### Computed volumes per atom of crystals of space group Pm

We calculated volumes per atom for 12 crystals of space group Pm. The method was rev-vdW-DF2, and the program was VASP. The mean atomic mass comes directly from the formula, not from the calculations.

```
crystal	mean atomic mass (u)	volume per atom (Å³)
HfWMo2Te7Se	127.20	25.650
Pb8Te2Se5S	146.23	30.499
Mo4Te7Se	113.00	24.771
WMo3Te8	124.37	25.677
BiSb3Te4Se2	124.26	31.373
Pt3MoTe3Se4S	117.66	22.284
Ge4TeSeS2	70.15	23.669
TiSn3S8	55.04	22.192
Zr4Te5Se3	103.32	28.583
Mg2ZnCu3O6	33.39	10.013
MoSiAs2O8	33.49	14.638
ReSeS	99.08	19.238
```

The volume per atom and the mean atomic mass tend to rise together. The tendency does not hold for BiSb3Te4Se2 and HfWMo2Te7Se. BiSb3Te4Se2 has a larger volume per atom (31.373 Å³ vs. 25.650 Å³). Its mean atomic mass is nonetheless lower (124.26 u vs. 127.20 u). With a volume per atom of 22.284 Å³, Pt3MoTe3Se4S nearly matches TiSn3S8 at 22.192 Å³. The mean atomic mass is 117.66 u for Pt3MoTe3Se4S but 55.04 u for TiSn3S8.